Basal-plane product of resistivity and mean free path, basal-plane Drude plasma energy, formation energy and density of states near the Fermi level of crystals of space group P-3m1 that contain ruthenium

The values below are calculated with r2SCAN in the unnamed code and cover the basal-plane product of resistivity and mean free path, basal-plane Drude plasma energy, formation energy and density of states near the Fermi level of 11 crystals of space group P-3m1 that contain ruthenium.

```
crystal   basal-plane product of resistivity and mean free path (×10⁻¹⁶ Ω m²)  basal-plane Drude plasma energy (eV)  formation energy (eV/atom)  DOS within 0.2 eV of the Fermi level (states/eV per atom)
RhRu                                                                    4.414                                 8.090                       -0.01                                                        1.0
IrRu                                                                    4.910                                 8.529                       -0.02                                                        0.8
RuMo                                                                    5.361                                 7.308                        0.14                                                        0.8
Ru3Si2                                                                  5.765                                 6.582                       -0.35                                                        1.0
AlCu2Ru                                                                 6.955                                 6.234                        0.09                                                        0.8
Al2CuRu3                                                                7.276                                 4.966                       -0.31                                                        1.0
TiAl2Ru3                                                               10.402                                 4.827                       -0.81                                                        0.6
Al3Ni2Ru                                                               10.775                                 5.121                       -0.69                                                        0.5
Zr2RuN3                                                                13.317                                 4.610                       -1.21                                                        0.4
Al3NiRu2                                                               13.733                                 5.388                       -0.78                                                        0.2
NbAl2Ru3                                                               14.822                                 3.942                       -0.73                                                        0.4
```

The basal-plane product of resistivity and mean free path mostly decreases as the formation energy increases: a higher formation energy usually comes with a smaller basal-plane product of resistivity and mean free path. Compared with RhRu, RuMo has a higher formation energy (0.14 eV/atom against -0.01 eV/atom) but a larger basal-plane product of resistivity and mean free path (5.361 ×10⁻¹⁶ Ω m² against 4.414 ×10⁻¹⁶ Ω m²), contrary to the trend. The highest formation energy belongs to RuMo, with 0.14 eV/atom. At the other end, the formation energy of Zr2RuN3 is lowest, with -1.21 eV/atom.